I calculated the c-axis Drude plasma energy, elastic constant C11 and elastic constant C44 of 6 crystals of space group P4/mmm that contain ruthenium with PBE, using VASP 6.6.1, and put the results in the table below. I didn't compute the mean atomic mass. It is simply worked out from the formula.

| crystal | c-axis Drude plasma energy (eV) | C11 (GPa) | C44 (GPa) | mean atomic mass (u) |
|---|---|---|---|---|
| Al2CuRu | 4.92 | 247.00 | 100 | 54.6 |
| TaCu2Ru | 3.40 | 274.38 | 108 | 102.3 |
| Al2CoRu | 4.78 | 301.64 | 124 | 53.5 |
| Al2RhRu | 5.59 | 333.08 | 113 | 64.5 |
| TaNi2Ru | 4.78 | 342.18 | 147 | 99.9 |
| TaCo2Ru | 5.52 | 366.05 | 171 | 100.0 |

In general, the elastic constant C44 and the elastic constant C11 go up together here. Where the elastic constant C44 is higher, the elastic constant C11 tends to be higher too. One case that doesn't fit is Al2CoRu compared with Al2RhRu. The elastic constant C44 of Al2CoRu is 124 GPa and that of Al2RhRu is 113 GPa, but the elastic constant C11 of Al2CoRu (301.64 GPa) is lower than the 333.08 GPa of Al2RhRu. I get the highest elastic constant C11 for TaCo2Ru, 366.05 GPa, and the lowest elastic constant C11 for Al2CuRu, 247.00 GPa.